This table holds work function and surface energy of 15 films with (100) faces, all worked out by calculation in GPAW with PBEsol.

```
crystal          crystal structure    film  work function (eV)  surface energy (J/m²)
Hf3Si2(100)                 P4/mbm  10.5 Å                 3.9                  2.597
TiAl2(100)                    Cmmm   3.9 Å                 4.2                  1.903
HfTi2Nb3C6(100)               C2/m  19.9 Å                 4.0                  1.822
CeFeSi(100)                 P4/nmm   6.0 Å                 3.3                  1.615
HfSi(100)                     Pnma   3.4 Å                 3.3                  2.640
Mg2SiSnN4(100)                 I-4   7.1 Å                 5.4                  2.986
Ni3Mo(100)                    Pmmn   6.3 Å                 5.1                  2.603
PtF4(100)                     Fdd2  11.6 Å                 8.0                  0.978
MnFe6(100)                    C2/m  13.1 Å                 4.4                  3.114
FeS2(100)                     Pnnm   8.8 Å                 4.8                  2.150
W2MoSi6(100)                  C2/m  11.7 Å                 4.5                  2.748
TiZnTe4(100)                  P2/m  11.8 Å                 5.1                  0.080
CuPd3(100)                  I4/mmm   3.8 Å                 5.2                  1.918
Al6In(100)                    C2/m   4.7 Å                 4.1                  0.933
MgCuSe2(100)                Pmn2_1   4.0 Å                 5.5                  0.366
```

No clear pattern links the surface energy to the work function among these crystals.